Computed values of the formation energy and volume per atom are given for 9 crystals of space group Cmc2_1. We used PBE within VASP 6.6.1. Unlike the other columns, the mean atomic mass comes from the formula.

| crystal | formation energy (eV/atom) | mean atomic mass (u) | volume per atom (Å³) |
|---|---|---|---|
| Ba2HoVTe5 | -1.462 | 125.39 | 36.06 |
| GePbO2 | -1.081 | 77.96 | 17.46 |
| ScNbO4 | -2.998 | 33.64 | 13.06 |
| Tb2FeB2 | -0.129 | 79.06 | 16.41 |
| Co3SiP2 | -0.487 | 44.47 | 12.04 |
| Zn2CdS3 | -0.742 | 56.56 | 21.98 |
| CaMn4Pd | 0.268 | 61.04 | 17.70 |
| Zn2CdSe3 | -0.672 | 80.01 | 25.50 |
| Zn2CdO3 | -1.282 | 48.53 | 13.79 |

The volume per atom spans from 12.04 Å³ for Co3SiP2 to 36.06 Å³ for Ba2HoVTe5. A higher mean atomic mass usually goes with a larger volume per atom in this set. Compare Tb2FeB2 with Zn2CdS3. The mean atomic mass is higher for Tb2FeB2 (79.06 u against 56.56 u). The volume per atom is smaller for Tb2FeB2 (16.41 Å³ against 21.98 Å³). The mean volume per atom is 14.77 Å³ over the 3 crystals that contain oxygen. It is 21.62 Å³ over the remaining crystals. The volumes here come from PBE, which usually overestimates them slightly. As a result, densities are slightly underestimated.